The table lists the formation energy and volume per atom of 12 crystals that contain rhodium, calculated with PBE in VASP. The mean atomic mass comes from the chemical formula, not from the calculations.

| crystal | formation energy (eV/atom) | volume per atom (Å³) | mean atomic mass (u) |
|---|---|---|---|
| LaYAl4Rh6 (P6/mmm) | -0.890 | 17.40 | 79 |
| Al3CuPtRh3 (P4mm) | -0.853 | 13.62 | 81 |
| Sm5CoRh7Sn15 (Pm) | -0.625 | 21.73 | 118 |
| HoNi2RhGe2 (Cmmm) | -0.623 | 15.57 | 88 |
| Li2NiRh2Si2 (Pbam) | -0.614 | 13.52 | 48 |
| Al3Rh (P4/mmm) | -0.490 | 15.33 | 46 |
| Dy8Fe2Rh3B12 (C2/m) | -0.355 | 14.17 | 74 |
| FeRh4Ge2Sn (Pbam) | -0.258 | 15.16 | 91 |
| Er2Mn2Rh3C4 (Fmmm) | -0.228 | 12.05 | 73 |
| TiRh4W (F-43m) | -0.011 | 15.26 | 107 |
| Ni7Cu19Rh2 (P4mm) | 0.029 | 11.84 | 65 |
| Mn5Rh8C4 (Amm2) | 0.259 | 12.33 | 67 |

In most pairs, the crystal with the larger volume per atom has the lower formation energy. Al3Rh and Al3CuPtRh3 run against this tendency: Al3Rh has the larger volume per atom (15.33 Å³ against 13.62 Å³), yet its formation energy is higher, -0.490 eV/atom against -0.853 eV/atom.